# Point defects in crystals that contain arsenic: outward shift of the neighbours, defect formation energy and maximum shift of a host atom

The table lists the outward shift of the neighbours, defect formation energy and maximum shift of a host atom of 9 point defects in crystals that contain arsenic, all calculated with PET-OMat-S in UPET.

\begin{tabular}{lrrrrr}
\hline
crystal & crystal structure & defect & mean outward shift of neighbours (Å) & defect formation energy (eV) & max. shift of a host atom (Å) \\
\hline
Ga3Sb2As & P3m1 & Sb vacancy (site 1 of 2), cell of 23 atoms & -0.16 & 2.417 & 0.86 \\
Ga2SbAs & R3m & Sb-on-Ga antisite (next to 4 As), cell of 32 atoms & 0.19 & 1.618 & 0.25 \\
Al4GaAs5 & Imm2 & As vacancy (next to 3 Al and 1 Ga), cell of 29 atoms & -0.19 & 3.535 & 0.33 \\
Al2GaIn2As5 & R3m & As-on-Al antisite (site 1 of 2), cell of 30 atoms & 0.13 & 1.902 & 0.16 \\
GaIn5As5P & P3m1 & As-on-In antisite (site 5 of 5), cell of 36 atoms & -0.04 & 1.423 & 0.05 \\
In4Sb3As & P-43m & As vacancy, cell of 31 atoms & -0.18 & 2.261 & 0.18 \\
In2SbAs & P-4m2 & In-on-Sb antisite, cell of 32 atoms & -0.01 & 1.265 & 0.20 \\
B2AsN & P-4m2 & As-on-N antisite, cell of 32 atoms & 0.37 & 0.142 & 0.37 \\
InAs & Imm2 & As vacancy, +2.25\% biaxial strain in the (110) plane, cell of 31 atoms & 0.01 & 2.091 & 0.51 \\
\hline
\end{tabular}

Where the defect formation energy is higher, the outward shift of the neighbours is usually smaller. An exception is the Sb-on-Ga antisite in Ga2SbAs against the In-on-Sb antisite in In2SbAs: the Sb-on-Ga antisite in Ga2SbAs has the higher defect formation energy of the two (1.618 eV against 1.265 eV), yet its outward shift of the neighbours of 0.19 Å is larger than that of the In-on-Sb antisite in In2SbAs (-0.01 Å). Among these crystals, the As vacancy in Al4GaAs5 has the highest defect formation energy, at 3.535 eV, while the As-on-N antisite in B2AsN has the lowest, at 0.142 eV. For the defects, which are neutral, the energies assume that atoms are exchanged with the pure elements.